Below are 8 crystals of space group C2 with their effective electron mass, maximum zone-centre phonon frequency without LO shift and Young's modulus. The values were calculated with PBEsol, using the unnamed code.

| crystal | electron mass (mₑ) | max. phonon at Γ, no LO shift (cm⁻¹) | Young's modulus (GPa) |
|---|---|---|---|
| YScSi2O7 | 1.826 | 1041.62 | 167.14 |
| Zr2SnO6 | 0.920 | 911.50 | 13.73 |
| Ge3CO8 | 0.490 | 1065.70 | 75.31 |
| LuYSi2O7 | 0.487 | 1062.40 | 164.32 |
| YAlSi2O7 | 0.483 | 971.14 | 189.33 |
| ZnSi2SnO7 | 0.379 | 1123.47 | 106.32 |
| Sn2CO6 | 0.319 | 1024.66 | 37.97 |
| AlGaCu2Te2Se2 | 0.064 | 324.78 | 72.10 |

YScSi2O7 has the largest effective electron mass in the table (1.826 mₑ). The smallest effective electron mass belongs to AlGaCu2Te2Se2 (0.064 mₑ). In this table the effective electron mass and the maximum zone-centre phonon frequency without LO shift show no clear relation.